For 12 crystals that contain sodium we now have elastic constant C13, minimum optical phonon frequency and elastic constant C11, calculated at the SevenNet-l3i5+D3(BJ) level in SevenNet 0.13.0. They are all in the table.

```
crystal,structure,C13 (GPa),min. optical phonon at Γ (cm⁻¹),C11 (GPa)
Na5Cl4F,I4/mmm,11,-109,39
Na2InH4IO4,P4/nmm,29,56,41
NaTi2BiO6,P4mm,69,74,227
Na3LiS4,P-3m1,15,57,56
RbNaHI,P4mm,3,32,30
NaLiNbSbO6,R3,99,110,253
NaN3,R-3m,25,146,40
Na2InH4BrO4,P4/nmm,29,66,43
RbNaI2O8,R-3m,7,46,31
CsNaI2O8,R-3m,5,43,28
NaLiTa2O6,P4/mmm,73,-193,456
NaLaSn2O6,P4/mmm,97,-49,291
```

Of all crystals in the table, NaLiTa2O6 has the highest elastic constant C11 (456 GPa) and CsNaI2O8 the lowest elastic constant C11 (28 GPa). Roughly speaking, elastic constant C11 follows elastic constant C13: a higher elastic constant C13 mostly goes with a higher elastic constant C11. Compare Na2InH4IO4 with Na3LiS4: elastic constant C13 is 29 GPa and 15 GPa, elastic constant C11 is 41 GPa and 56 GPa. So Na2InH4IO4 has the higher elastic constant C13 but the lower elastic constant C11. NaLiNbSbO6 and NaLiTa2O6 are another exception: NaLiNbSbO6 has the higher elastic constant C13 (99 GPa against 73 GPa), yet its elastic constant C11 is lower than that of NaLiTa2O6 (253 GPa against 456 GPa). On average, the elastic constant C11 is 255 GPa for the 3 crystals that contain lithium and 86 GPa for the others.

In the phonon table below, any negative frequency is an imaginary frequency. Where one shows up, the structure isn't stable as it is.